### Calculated outward shift of the neighbours, defect formation energy and maximum shift of a host atom of point defects in crystals that contain titanium

MACE 0.3.16 calculations with MACE-MPA-0 give the outward shift of the neighbours, defect formation energy and maximum shift of a host atom listed here for 12 point defects in crystals that contain titanium.

| crystal | crystal structure | defect | mean outward shift of neighbours (Å) | defect formation energy (eV) | max. shift of a host atom (Å) |
|---|---|---|---|---|---|
| TiTaNbC3 | Cm | Nb vacancy, +0.75% biaxial strain in the (10-10) plane, cell of 23 atoms | 0.04 | 5.4 | 0.05 |
| Ti | hcp | Ti vacancy, cell of 35 atoms | -0.01 | 2.3 | 0.06 |
| Ti5CN4 | R-3m | N vacancy (site 2 of 2), cell of 39 atoms | 0.06 | 2.7 | 0.07 |
| HfTiSi2 | P2_1/m | Ti vacancy, cell of 31 atoms | -0.05 | 3.0 | 0.08 |
| Ti3TaAl8 | Imm2 | Al vacancy (site 4 of 8), cell of 23 atoms | -0.04 | 2.3 | 0.08 |
| TiTaSi4 | F222 | Si vacancy (next to 9 Si, 2 Ta and 3 Ti), cell of 35 atoms | -0.02 | 2.0 | 0.10 |
| Ti4CN3 | Cmmm | N vacancy (site 1 of 2), cell of 31 atoms | 0.09 | 3.0 | 0.10 |
| Ti2CN | Amm2 | N vacancy (site 3 of 3), cell of 23 atoms | 0.09 | 3.1 | 0.11 |
| SrCaTi2O6 | I-42m | Sr-on-Ca antisite, cell of 40 atoms | 0.07 | -0.1 | 0.13 |
| HfTi2WSi8 | Pm | Ti vacancy (site 1 of 2), cell of 23 atoms | -0.08 | 3.0 | 0.17 |
| ZrTiSi2 | Pmc2_1 | Zr vacancy, cell of 31 atoms | -0.11 | 3.5 | 0.18 |
| Zr2HfTiO8 | Immm | O vacancy (next to 1 Hf and 2 Zr), cell of 35 atoms | 0.16 | 5.1 | 0.20 |

- The largest maximum shift of a host atom belongs to the O vacancy in Zr2HfTiO8 (0.20 Å), the smallest to the Nb vacancy in TiTaNbC3 (0.05 Å).
- No clear trend links the maximum shift of a host atom to the defect formation energy in these crystals.
- Among the 3 crystals that contain hafnium, the mean maximum shift of a host atom is 0.15 Å. Among the others it is 0.10 Å.